### Crystals of two elements: Fermi velocity and density of states near the Fermi level

The table holds 10 crystals of two elements with their Fermi velocity and density of states near the Fermi level, all calculated with LDA+SOC using FLEUR. The structures are not relaxed at this level. I took them from a PBEsol relaxation done beforehand.

| crystal | structure | mean Fermi velocity (×10⁵ m/s) | DOS within 0.2 eV of the Fermi level (states/eV per atom) |
|---|---|---|---|
| InAu | R-3m | 12.19 | 0.36 |
| HgPb | WC type | 10.69 | 0.38 |
| CdPb | WC type | 11.16 | 0.44 |
| HgS | rock salt | 5.90 | 0.48 |
| HgSe | rock salt | 6.82 | 0.53 |
| SnTe2 | CdI2 type | 9.19 | 0.54 |
| ZrAg2 | I4/mmm | 2.52 | 0.54 |
| ZrAu2 | I4/mmm | 2.43 | 0.55 |
| LuHg | CsCl type | 4.50 | 0.79 |
| LuMg | CsCl type | 3.45 | 1.16 |

On the whole the density of states near the Fermi level falls as the Fermi velocity rises, with some exceptions. Compare SnTe2 and HgS. The Fermi velocity of SnTe2 is higher (9.19 ×10⁵ m/s against 5.90 ×10⁵ m/s), and still its density of states near the Fermi level is higher (0.54 states/eV per atom against 0.48 states/eV per atom).